Results for point defects in crystals that contain palladium: distance to the site's neighbours and density of states near the Fermi level

Listed below are the distance to the site's neighbours and density of states near the Fermi level of 12 point defects in crystals that contain palladium, each computed at the PBEsol level with CP2K 2026.2.

| crystal | crystal structure | defect | mean distance to neighbours (Å) | DOS within 0.4 eV of the Fermi level (states/eV per atom) |
|---|---|---|---|---|
| Pd | fcc | 12.5% Cu | 2.73 | 1.32 |
| Hf2Pd | I4/mmm | 25% Zr | 3.12 | 0.65 |
| CaPd2 | cubic Laves | 12.5% Na | 3.18 | 0.50 |
| LaPd2Sb2 | P4/nmm | 25% Pb | 2.74 | 0.42 |
| In2Pd3PCl | R3m | N-doped, cell of 28 atoms | 2.01 | 0.41 |
| CuPd2Sn | P4/mmm | 12.5% Pb | 2.85 | 0.41 |
| Pd2SiGe | Pmc2_1 | 25% Bi | 2.84 | 0.32 |
| NiPdSiGe | Pmm2 | 12.5% Cu | 2.66 | 0.32 |
| PdPt3Si2Ge2 | Pm | 25% As | 2.62 | 0.30 |
| Pd2Si | P-62m | 16.7% Ga | 2.53 | 0.30 |
| NiPdSi | P-62m | 11.1% Ge | 2.53 | 0.29 |
| Pd6SiGe2 | P-6 | 25% Ga | 2.45 | 0.27 |

Of the crystals in the table, CaPd2 with 12.5% Na had the largest distance to the site's neighbours (3.18 Å) and N-doped In2Pd3PCl the smallest distance to the site's neighbours (2.01 Å). The density of states near the Fermi level tended to be higher where the distance to the site's neighbours was larger, with some exceptions. An exception was PdPt3Si2Ge2 with 25% As, whose distance to the site's neighbours of 2.62 Å exceeded the 2.01 Å of N-doped In2Pd3PCl, while its density of states near the Fermi level of 0.30 states/eV per atom was lower than the 0.41 states/eV per atom of N-doped In2Pd3PCl. A similar distance to the site's neighbours did not imply a similar density of states near the Fermi level: Pd with 12.5% Cu (2.73 Å) and LaPd2Sb2 with 25% Pb (2.74 Å) had values of density of states near the Fermi level of 1.32 states/eV per atom and 0.42 states/eV per atom, respectively.